**Films with (11-20) faces: calculated band gap, ionisation energy, electron affinity and surface energy**

Using PBEsol calculations run in VASP, the band gap, ionisation energy, electron affinity and surface energy were determined for 15 films with (11-20) faces. The results are shown below.

\begin{tabular}{lrrrrrr}
\hline
crystal & crystal structure & film & band gap (eV) & ionisation energy (eV) & electron affinity (eV) & surface energy (J/m²) \\
\hline
GeSe(11-20) & R3m & 21.5 Å & 0.4 & 4.67 & 4.3 & 0.4 \\
YTeF(11-20) & R-3m & 8.2 Å & 1.1 & 4.66 & 3.6 & 0.5 \\
LaGdO3(11-20) & P3m1 & 7.6 Å & 2.7 & 4.07 & 1.4 & 1.1 \\
NaInSe2(11-20) & R-3m & 7.9 Å & 1.8 & 5.46 & 3.6 & 0.3 \\
AgInTe2(11-20) & R3m & 9.2 Å & 0.7 & 5.05 & 4.4 & 0.2 \\
GaAs(11-20) & wurtzite & 8.0 Å & 1.3 & 5.21 & 3.9 & 0.6 \\
In2SbN(11-20) & R3m & 3.9 Å & 1.0 & 4.97 & 4.0 & 0.2 \\
Al2SbAs(11-20) & R3m & 4.2 Å & 1.6 & 5.40 & 3.8 & 0.6 \\
ScGaN2(11-20) & R3m & 9.9 Å & 1.7 & 4.26 & 2.6 & 1.4 \\
Cs2O(11-20) & R-3m & 14.4 Å & 0.8 & 2.23 & 1.4 & 0.2 \\
CdHg2Te3(11-20) & P3m1 & 6.9 Å & 1.0 & 5.00 & 4.0 & 0.2 \\
Al4GaSb4P(11-20) & R3m & 4.3 Å & 1.4 & 5.22 & 3.8 & 0.5 \\
NaBiTe2(11-20) & R3m & 5.2 Å & 1.0 & 5.27 & 4.2 & 0.2 \\
GaAlSb2(11-20) & R3m & 4.3 Å & 1.2 & 4.99 & 3.8 & 0.5 \\
Ag2IBr(11-20) & R3m & 4.5 Å & 2.0 & 5.49 & 3.4 & 0.1 \\
\hline
\end{tabular}

On the whole, the band gap runs against the electron affinity, with crystals of larger electron affinity mostly showing a smaller band gap. A counterexample is provided by Al2SbAs(11-20), whose electron affinity of 3.8 eV is larger than the 1.4 eV of Cs2O(11-20), while its band gap of 1.6 eV is larger than that of Cs2O(11-20), which is 0.8 eV.